We look at the surface energy, band gap and ionisation energy of 14 films with (11-20) faces. The numbers are calculated, not measured. The method is PBEsol, and the program is GPAW 26.7.0.

| crystal | crystal structure | film | surface energy (J/m²) | band gap (eV) | ionisation energy (eV) |
|---|---|---|---|---|---|
| YAlN2(11-20) | P3m1 | 5.2 Å | 1.149 | 1.3 | 3.66 |
| SrZrBi2(11-20) | R-3m | 4.3 Å | 0.630 | 0.7 | 4.18 |
| In3SbAs2(11-20) | P3m1 | 6.6 Å | 0.513 | 0.3 | 4.83 |
| Ga2AsN(11-20) | P3m1 | 5.4 Å | 0.538 | 0.6 | 5.05 |
| AlInCO(11-20) | P3m1 | 3.4 Å | 1.069 | 0.5 | 5.11 |
| AlAgO2(11-20) | R-3m | 4.3 Å | 1.482 | 1.5 | 5.20 |
| MgTiBi2O6(11-20) | R-3 | 5.6 Å | 0.697 | 3.1 | 5.25 |
| Al3AsPN(11-20) | P3m1 | 7.3 Å | 0.428 | 1.3 | 5.32 |
| Zn2TeSe(11-20) | R3m | 6.2 Å | 0.364 | 1.6 | 5.41 |
| GaInP2(11-20) | R3m | 4.0 Å | 0.638 | 1.9 | 5.48 |
| Al2SbP(11-20) | P3m1 | 4.1 Å | 0.548 | 1.7 | 5.54 |
| CdSiP2(11-20) | R3m | 3.9 Å | 0.351 | 1.3 | 5.69 |
| NaAgBrCl(11-20) | R3m | 4.1 Å | 0.215 | 2.7 | 5.83 |
| Ba2CaF6(11-20) | P-3m1 | 4.2 Å | 0.363 | 5.8 | 6.85 |

- The band gap and the ionisation energy tend to go together. A larger band gap mostly comes with a higher ionisation energy.
- Compare MgTiBi2O6(11-20) with CdSiP2(11-20). The band gap of MgTiBi2O6(11-20) is larger, 3.1 eV against 1.3 eV. But the ionisation energy of MgTiBi2O6(11-20) is lower, 5.25 eV against 5.69 eV.
- Of all crystals in the table, Ba2CaF6(11-20) has the largest band gap, at 5.8 eV. The smallest band gap belongs to In3SbAs2(11-20), at 0.3 eV.
- Among the crystals that contain arsenic, 3 in all, the mean band gap is 0.7 eV. Among the remaining ones it is 2.0 eV.